## Films that contain tin: electron affinity, ionisation energy and surface energy

Using PBE as implemented in Quantum ESPRESSO 7.5, the electron affinity, ionisation energy and surface energy of 11 films that contain tin were calculated. The results are shown below.

| crystal | crystal structure | film | electron affinity (eV) | ionisation energy (eV) | surface energy (J/m²) |
|---|---|---|---|---|---|
| CaMg2Sn2S5(100) | I4/mmm | 8.0 Å | 3.25 | 4.69 | 0.34 |
| SnPb2SeS2(11-20) | P3m1 | 8.5 Å | 3.36 | 4.42 | 0.20 |
| SnSe(001) | rock salt | 6.0 Å | 3.42 | 4.17 | 0.08 |
| SnPbSeS(11-20) | R3m | 8.5 Å | 3.46 | 4.52 | 0.18 |
| MgSnP2(110) | I-42d | 4.2 Å | 4.13 | 5.67 | 0.56 |
| Sn3Te2(010) | P2_1/m | 4.0 Å | 4.34 | 4.63 | 0.14 |
| CdSn2Te2Se(010) | P2_1/m | 6.6 Å | 4.36 | 4.84 | 0.29 |
| Si2GeSnC2(010) | Cm | 7.0 Å | 4.46 | 4.72 | 1.13 |
| Mg2SiSnN4(100) | I-4 | 9.5 Å | 5.30 | 5.32 | 2.76 |
| ZnSnO3(100) | C2/m | 18.9 Å | 5.51 | 6.09 | 0.60 |
| GeSnO4(010) | Cmmm | 10.0 Å | 6.33 | 7.16 | 0.99 |

Taken as a whole, the table shows a tendency for the electron affinity to be larger in crystals whose ionisation energy is higher. Not every pair follows the pattern. For MgSnP2(110) and Si2GeSnC2(010), the ionisation energies are 5.67 eV and 4.72 eV, so MgSnP2(110) has the higher ionisation energy, yet the electron affinities are 4.13 eV and 4.46 eV, and the electron affinity of MgSnP2(110) is the smaller one. The 3 crystals that contain sulfur have a mean electron affinity of 3.36 eV, and the others one of 4.73 eV.